### Calculated volume per atom and density of crystals of space group P1

For 14 crystals of space group P1, the table gives volume per atom and density as calculated with PBE in VASP. Mean atomic masses are taken from the formulas, not from the calculations.

```
crystal          mean atomic mass (u)  volume per atom (Å³)  density (g/cm³)
Be3S5                              23                  16.7            2.327
CaAl4O                             27                  19.7            2.305
NaCl                               29                  23.4            2.076
Si3S2                              30                  20.1            2.455
GaInBN3                            40                  11.6            5.676
ZrAl2                              48                  18.7            4.305
Al3Ga5In2Tl2N12                    52                  13.1            6.548
Zn4SeS3                            55                  21.1            4.304
ZnCdSe4S2                          70                  29.6            3.911
NaI                                75                  34.9            3.570
PbBiCl5                            85                  34.4            4.098
Cd2HgS3                            87                  26.4            5.460
InSb                              118                  28.7            6.842
PbSe                              143                  32.0            7.432
```

The volume per atom mostly rises with the mean atomic mass: a higher mean atomic mass tends to mean a larger volume per atom. One exception is Al3Ga5In2Tl2N12. Its mean atomic mass is higher than that of NaCl, 52 u against 29 u, but its volume per atom is smaller, 13.1 Å³ against 23.4 Å³. The volume per atom is largest for NaI and smallest for GaInBN3, at 34.9 Å³ and 11.6 Å³. The 3 crystals that contain aluminium have a mean volume per atom of 17.2 Å³, the others one of 25.4 Å³.